For 11 crystals that contain sulfur, the formation energy, density and mean nearest-neighbour distance were calculated with MACE-MPA-0, using MACE 0.3.16. The results are collected in the table that follows.

| crystal | formation energy (eV/atom) | density (g/cm³) | mean nearest-neighbour distance (Å) |
|---|---|---|---|
| ZrWS2 (Pmm2) | -0.787 | 8.8 | 2.53 |
| Hg2TeS (R-3m) | 0.012 | 9.0 | 2.91 |
| Cs2Y2Hg2Se5S (Amm2) | -1.252 | 5.4 | 2.84 |
| Pd4Te3S5 (R3) | -0.219 | 6.6 | 2.43 |
| Na2Bi2S3O (Imm2) | -0.840 | 5.4 | 2.61 |
| AlH3S3 (P2_12_12_1) | -0.465 | 2.1 | 1.54 |
| Mg5HgTe5S (Cm) | -0.843 | 4.2 | 2.72 |
| RbInS2 (P6_3/mmc) | -0.872 | 4.2 | 2.85 |
| CsLiH4SO5 (Cm) | -1.556 | 2.6 | 1.44 |
| ZnAu2GeS4 (I-42m) | -0.224 | 6.3 | 2.36 |
| Hg2Sn2TeSeS2 (Pmm2) | -0.225 | 7.0 | 2.80 |

The highest formation energy in the table belongs to Hg2TeS (0.012 eV/atom), the lowest to CsLiH4SO5 (-1.556 eV/atom). Read row by row, the table suggests that the formation energy mostly follows the density upward. The trend fails for Cs2Y2Hg2Se5S against AlH3S3: Cs2Y2Hg2Se5S leads in density (5.4 g/cm³ against 2.1 g/cm³), but its formation energy is lower (-1.252 eV/atom against -0.465 eV/atom).